GPAW 26.7.0 calculations at the SCAN level gave the density of states near the Fermi level, formation energy and volume per atom of 7 crystals that contain tungsten shown in the table.

| crystal | DOS within 0.2 eV of the Fermi level (states/eV per atom) | formation energy (eV/atom) | volume per atom (Å³) |
|---|---|---|---|
| TaVW2 (Pmmm) | 0.9 | −0.056 | 15.44 |
| WP (WC type) | 0.3 | −0.316 | 14.28 |
| TaW2Mo (Pmmm) | 0.4 | −0.098 | 15.98 |
| WMo (R-3m) | 0.7 | 0.408 | 15.97 |
| TiTaW2 (Pmmm) | 1.1 | −0.002 | 16.07 |
| WAs (I4_1md) | 0.6 | 0.222 | 15.85 |
| Al4CuW (I4/mmm) | 0.1 | −0.152 | 17.34 |

The formation energy is highest for WMo (0.408 eV/atom) and lowest for WP (−0.316 eV/atom). The density of states near the Fermi level and the formation energy tend to increase together: crystals with a higher density of states near the Fermi level mostly have a higher formation energy. TaVW2 has a higher density of states near the Fermi level than WAs (0.9 states/eV per atom against 0.6 states/eV per atom), but its formation energy is lower (−0.056 eV/atom against 0.222 eV/atom).